Crystals that contain phosphorus: minimum direct gaps

Calculated values of minimum direct gaps for 7 crystals that contain phosphorus follow. Method: vdW-DF-C09. Program: SIESTA 5.4.2. Before these calculations, each structure was relaxed with PBEsol. Mean atomic mass is taken from the formula, not from the calculations. Not all crystals here are known to be makeable. Some exist only as calculated structures.

```
crystal        structure  mean atomic mass (u)  minimum direct gap (eV)
AlBP2                R3m                    25                      1.5
Al2Ga2P3Cl3           C2                    39                      1.3
GaAlP2               R3m                    40                      1.9
GaP          zinc blende                    50                      2.0
AlGa3AsP3            R3m                    50                      1.5
AlInP2               R3m                    51                      1.7
GaIn2AsP2           Imm2                    73                      0.6
```

The largest minimum direct gap belongs to GaP, at 2.0 eV. The smallest minimum direct gap belongs to GaIn2AsP2, at 0.6 eV. Across these crystals, the mean atomic mass does not follow the minimum direct gap in any clear way.